**Computed minimum direct gap and refractive index for crystals of four elements**

The table lists the calculated minimum direct gap and refractive index of 11 crystals of four elements, obtained at the PBEsol level with Quantum ESPRESSO 7.5.

```
crystal     structure  minimum direct gap (eV)  long-wavelength refractive index
NaLiMg2F6        Amm2                    6.912                               1.4
KCSN             Pbcm                    3.988                               1.7
Mg4SiGeO8       F-43m                    3.911                               1.8
Cs2AlAgF6       Fm-3m                    3.361                               1.6
AlGaB2N4         Amm2                    3.125                               2.3
Sr2TiSnO6        I4/m                    3.080                               2.2
Cs2AgSbF6       Fm-3m                    3.040                               1.8
Ba2TiSnO6        Amm2                    2.630                               2.3
Na2LiAlH6       Fm-3m                    2.629                               1.9
CaLi4Se2I2     P4/mmm                    2.319                               2.1
KAg2PS4         I-42m                    1.681                               2.5
```

Crystals with a higher refractive index mostly had a smaller minimum direct gap. Not every pair followed this tendency. AlGaB2N4 had the higher refractive index (2.3 against 1.9 for Na2LiAlH6), yet its minimum direct gap was larger: 3.125 eV against 2.629 eV. Averaged over the 3 crystals that contain fluorine, the refractive index came to 1.6. For the others it was 2.1. The refractive index ranged from 1.4 for NaLiMg2F6 to 2.5 for KAg2PS4. These results did not reveal which crystals could be made in practice. Some of them existed only on paper.